Films that contain phosphorus: mean nearest-neighbour distance, electron affinity, ionisation energy and band gap

The mean nearest-neighbour distance, electron affinity, ionisation energy and band gap in this table were calculated for 10 films that contain phosphorus with r2SCAN+rVV10. The calculations were run in the unnamed code.

```
crystal	crystal structure	film	mean nearest-neighbour distance (Å)	electron affinity (eV)	ionisation energy (eV)	band gap (eV)
CoP2(010)	P2_1/c	11.1 Å	2.165	5.16	5.39	0.2
Al4As3P(10-10)	–	14 Å, P at the surface	2.391	3.80	5.73	1.9
Al4GaP5(100)	Imm2	7.8 Å	2.328	4.23	5.95	1.7
Ca4P2O(100)	I4/mmm	9.0 Å	2.518	2.04	3.06	1.0
BP(110)	zinc blende	16.1 Å	1.941	5.11	5.71	0.6
AlGaIn3P5(010)	Cm	8.1 Å	2.400	4.04	5.61	1.6
In6SbAs2P3(10-10)	P31m	19.2 Å	2.576	4.15	5.02	0.9
Li3PS4(100)	I-42m	13.9 Å	2.165	3.51	5.99	2.5
YPO4(110)	I4_1/amd	12.2 Å	1.665	2.22	7.67	5.4
HgP4(010)	P2_1/c	7.8 Å	2.265	4.46	5.07	0.6
```

Taken as a whole, the table shows a tendency for the ionisation energy to be lower in crystals whose mean nearest-neighbour distance is larger. Not every pair follows the pattern. For Al4As3P(10-10) and CoP2(010), the mean nearest-neighbour distances are 2.391 Å and 2.165 Å, so Al4As3P(10-10) has the larger mean nearest-neighbour distance, yet the ionisation energies are 5.73 eV and 5.39 eV, and the ionisation energy of Al4As3P(10-10) is the higher one. A further case of this kind is Al4GaP5(100) compared with BP(110). Although Al4GaP5(100) has the larger mean nearest-neighbour distance of the two, at 2.328 Å against 1.941 Å, its ionisation energy is higher, at 5.95 eV against 5.71 eV. Of all entries, YPO4(110) has the smallest mean nearest-neighbour distance at 1.665 Å, and In6SbAs2P3(10-10) the largest at 2.576 Å.